In this exercise we look at 8 crystals that contain titanium. Their net spin moments per atom were calculated with r2SCAN, using VASP, and are listed in the table. Structures were not relaxed with the method used here but earlier, with PBE. One column is not a calculated result: the mean atomic mass, which is fixed by the formula.

```
crystal,structure,net moment per atom (μB),mean atomic mass (u)
LiTiFeO4,Imm2,0.000,24.9
TiVO4,Pc,0.167,27.1
LaTiAl2O6,I-42m,0.100,33.7
HfTiV2O8,P2,0.167,38.0
HfTiVMoO8,P2,0.250,41.8
Sr2TiRuO6,I4/m,0.200,42.0
TiAlCoNi,P4mm,0.319,48.1
Ti3Co3SiGe2,P-6,0.168,54.9
```

In most cases, a crystal with a higher mean atomic mass also has a larger net spin moment per atom. The tendency does not hold for Ti3Co3SiGe2 and HfTiVMoO8: Ti3Co3SiGe2 has the higher mean atomic mass, 54.9 u against 41.8 u, but a smaller net spin moment per atom, 0.168 μB against 0.250 μB. For the net spin moment per atom, the extremes are TiAlCoNi at 0.319 μB and LiTiFeO4 at 0.000 μB.

Not all of these crystals are necessarily possible to make, and some exist only on paper. Calculations like these cannot settle that question.